## Mean nearest-neighbour distance and band gap calculated for films with (111) faces that contain chlorine

We calculated the mean nearest-neighbour distance and band gap of 10 films with (111) faces that contain chlorine with PBEsol, using GPAW, and collect the results in the table below.

| crystal | crystal structure | film | mean nearest-neighbour distance (Å) | band gap (eV) |
|---|---|---|---|---|
| SrCl2(111) | fluorite | 16.0 Å | 2.9897 | 5.25 |
| CaICl(111) | – | 8 Å, I at the surface | 2.9695 | 4.22 |
| CaCl2(111) | – | 8 Å, Cl at the surface | 2.8625 | 5.22 |
| Cs2TeCl6(111) | Fm-3m | 18.1 Å | 2.7813 | 2.62 |
| Cs2HfCl6(111) | Fm-3m | 5.9 Å | 2.6881 | 4.26 |
| Rb2SnCl6(111) | Fm-3m | 17.5 Å | 2.6774 | 2.58 |
| Rb2WCl6(111) | Fm-3m | 17.0 Å | 2.5996 | 0.00 |
| Cs2GeCl6(111) | Fm-3m | 5.9 Å | 2.5817 | 2.45 |
| Rb2PdCl6(111) | Fm-3m | 22.8 Å | 2.5682 | 1.24 |
| Si4Cl(111) | – | 13 Å, H-capped, Cl at the surface | 2.2388 | 0.73 |

Values of the mean nearest-neighbour distance span the interval between 2.2388 Å, found for Si4Cl(111), and 2.9897 Å, found for SrCl2(111). For the majority of entries, a crystal whose band gap is larger than that of another also has a larger mean nearest-neighbour distance. For Rb2PdCl6(111) and Rb2WCl6(111) the trend is reversed: Rb2PdCl6(111) has the larger band gap of the two (1.24 eV against 0.00 eV), while its mean nearest-neighbour distance is smaller (2.5682 Å against 2.5996 Å).